Calculated values of shear modulus, band gap and bulk modulus across crystals that contain selenium

Using PBE as implemented in GPAW, we computed the shear modulus, band gap and bulk modulus of 6 crystals that contain selenium. The table below summarizes these values.

| crystal | structure | shear modulus (GPa) | band gap (eV) | bulk modulus (GPa) |
|---|---|---|---|---|
| KNaSe | half-Heusler | 7 | 2.04 | 19 |
| Na2Se | P6_3/mmc | 6 | 1.10 | 24 |
| Ge2SnTeSe2 | P3m1 | 22 | 0.41 | 33 |
| CdPb3Se4 | Pm-3m | 26 | 0.00 | 48 |
| Ge3PbSe4 | Pm-3m | 37 | 0.00 | 55 |
| Ge2SeS | P4/mmm | 46 | 0.00 | 61 |

Crystals with a higher bulk modulus tend to have a smaller band gap. The mean band gap is 0.14 eV among the 3 crystals that contain germanium and 1.05 eV among the rest.

Calculations with PBE generally underestimate band gaps compared with measured ones.